# Oxygen vacancies: maximum gap near the Fermi level and defect formation energy

This update covers 15 oxygen vacancies, with the maximum gap near the Fermi level and defect formation energy of each calculated with r2SCAN in the unnamed plane-wave code.

```
crystal    crystal structure                                                                               defect  max. gap near the Fermi level (eV)  defect formation energy (eV)
PdN2O6                     –                                     O vacancy (site 1 of 3), sheet, cell of 35 atoms                               1.989                           0.8
WO3                   P4/nmm                                            O vacancy (next to 1 W), cell of 31 atoms                               1.110                           1.2
Al2O3                   R-3c                                                          O vacancy, cell of 39 atoms                               4.752                           1.9
Li3BiO4                 P2/c                                            O vacancy (5-fold site), cell of 31 atoms                               1.038                           2.4
MgZn2O3                I-4m2  O vacancy (next to 4 Zn), −2.4% biaxial strain in the (001) plane, cell of 29 atoms                               2.763                           4.0
CaGe2O5                  P-1                                            O vacancy (site 5 of 5), cell of 31 atoms                               2.990                           4.1
WMoO6                     Pc                                            O vacancy (site 1 of 6), cell of 31 atoms                               1.343                           4.4
Si3GeO8                 P2/m                                            O vacancy (site 2 of 4), cell of 47 atoms                               3.782                           4.7
Na3InP2O8               C2/m                                            O vacancy (site 1 of 3), cell of 41 atoms                               3.631                           4.8
MgZnSiO4                Imma                            O vacancy (next to 1 Mg, 1 Si and 2 Zn), cell of 27 atoms                               1.760                           5.6
K2TaNbO6              P4/mmm                                  O vacancy (next to 1 Nb and 1 Ta), cell of 29 atoms                               2.241                           6.2
ThSeO                 P4/nmm                                                          O vacancy, cell of 23 atoms                               0.840                           6.4
Zn3AlInO6                R3m                                            O vacancy (site 4 of 6), cell of 32 atoms                               0.588                           6.6
CaO                   I4/mmm                   O vacancy, +3% biaxial strain in the (001) plane, cell of 31 atoms                               2.805                           7.0
Al5HO8                P6_3mc                                            O vacancy (site 4 of 4), cell of 27 atoms                               4.420                           7.4
```

At the top end of the maximum gap near the Fermi level column is the O vacancy in Al2O3 (4.752 eV), and at the bottom end is the O vacancy in Zn3AlInO6 (0.588 eV). Put side by side, the defect formation energy and maximum gap near the Fermi level values show no clear pattern.

The defect energies are for neutral defects, with atoms exchanged with the pure elements.